Crystals of space group P3m1: minimum direct gaps

Below are 14 crystals of space group P3m1. Their minimum direct gaps were calculated with r2SCANh. The program was VASP 6.6.1. These calculations start from structures relaxed with PBEsol. The mean atomic mass comes from the formula alone. No calculation was needed for it.

```
crystal,minimum direct gap (eV),mean atomic mass (u)
GaInSb2,0.2,107.02
MgZnBiI,0.4,106.39
GaInAs2,0.5,83.60
Zn2Cd2TeSe2S,0.9,84.15
GaInN2,1.3,53.14
ZnHgS2,1.5,82.52
GaInP2,1.6,61.62
ZnCd2Se3,1.7,87.85
ZnCdTe2,1.9,108.25
MgCd2Se3,2.1,81.01
Al2GaAsP2,2.7,43.43
ScAl2N3,4.2,23.49
Al2GaN3,4.3,27.62
AlB3N4,6.4,14.43
```

- As a rule, a higher mean atomic mass goes with a smaller minimum direct gap in this table.
- Not every pair follows the trend. For ZnCdTe2, the mean atomic mass is 108.25 u and the minimum direct gap is 1.9 eV. For GaInAs2, they are 83.60 u and 0.5 eV. So ZnCdTe2 has the higher mean atomic mass but the larger minimum direct gap.
- The minimum direct gap has no steady trend in the series GaInN2 1.3 eV, GaInP2 1.6 eV, GaInAs2 0.5 eV, GaInSb2 0.2 eV. Here one element is replaced by heavier members of its group.
- Split the table into two groups. The 4 crystals that contain aluminium have a mean minimum direct gap of 4.4 eV. The rest have a mean of 1.2 eV.
- No crystal in the table has a minimum direct gap above that of AlB3N4, which is 6.4 eV. No crystal has one below that of GaInSb2, which is 0.2 eV.